Crystals with the hcp structure, calculated density, volume per atom and lattice parameter c

For 8 crystals with the hcp structure we calculated the density, volume per atom and lattice parameter c with MEAM in LAMMPS. The values are set out in the following table.

```
crystal  density (g/cm³)  volume per atom (Å³)   c (Å)
Li                  0.54                 21.26  5.0824
Y                   4.45                 33.17  5.7618
Ti                  4.51                 17.61  4.6874
Co                  8.86                 11.05  4.0757
Ni                  8.91                 10.94  4.0916
Ag                 10.60                 16.90  4.7149
Pd                 12.00                 14.73  4.5300
Pt                 21.53                 15.05  4.5634
```

A larger volume per atom tends to go with a larger lattice parameter c, although not in every case. Ti and Ag are an exception: the volume per atom of Ti is larger (17.61 Å³ against 16.90 Å³), but its lattice parameter c of 4.6874 Å is smaller than that of Ag (4.7149 Å).